A table of films with (001) faces with their surface energy, work function and mean nearest-neighbour distance

Below are the surface energy, work function and mean nearest-neighbour distance of 15 films with (001) faces. We calculated them with LDA, using the unnamed plane-wave code.

| crystal | crystal structure | film | surface energy (J/m²) | work function (eV) | mean nearest-neighbour distance (Å) |
|---|---|---|---|---|---|
| Co2MoB4(001) | Immm | 6.2 Å | 2.93 | 5.4 | 1.91 |
| RuSi(001) | P2_13 | 11.7 Å | 2.52 | 4.9 | 2.38 |
| MnMoO4(001) | P2/c | 7.1 Å | 1.53 | 5.2 | 1.84 |
| ScN(001) | rock salt | 6.8 Å | 1.52 | 3.8 | 2.16 |
| Al3Ru2(001) | I4/mmm | 21.4 Å | 1.45 | 3.4 | 2.50 |
| NiPtSiGe(001) | P2_1 | 14.1 Å | 1.43 | 5.0 | 2.32 |
| Ag(001) | fcc | 4.0 Å | 1.33 | 4.9 | 2.77 |
| Al5Ag(001) | P2/m | 6.9 Å | 0.96 | 4.2 | 2.81 |
| LiAg2(001) | P2/m | 13.5 Å | 0.95 | 3.6 | 2.73 |
| YP(001) | rock salt | 8.4 Å | 0.94 | 4.1 | 2.74 |
| CaGe(001) | Cmcm | 11.8 Å | 0.90 | 3.7 | 2.78 |
| Ni3Sn2Sb2(001) | C2/m | 5.0 Å | 0.64 | 4.7 | 2.53 |
| BaGe2Sn(001) | Cmcm | 10.4 Å | 0.50 | 3.8 | 2.83 |
| ZnSb2(001) | Pa-3 | 9.8 Å | 0.40 | 4.3 | 2.65 |
| ZnBi(001) | Pbca | 12.3 Å | 0.29 | 4.3 | 2.61 |

Compare the mean nearest-neighbour distance with the surface energy. In most cases the crystal whose mean nearest-neighbour distance is larger has the lower surface energy. Al5Ag(001) is an exception. Its mean nearest-neighbour distance is larger than that of ZnBi(001) (2.81 Å against 2.61 Å). Yet its surface energy is higher: 0.96 J/m² against 0.29 J/m². The mean nearest-neighbour distance ranges from 1.84 Å for MnMoO4(001) to 2.83 Å for BaGe2Sn(001).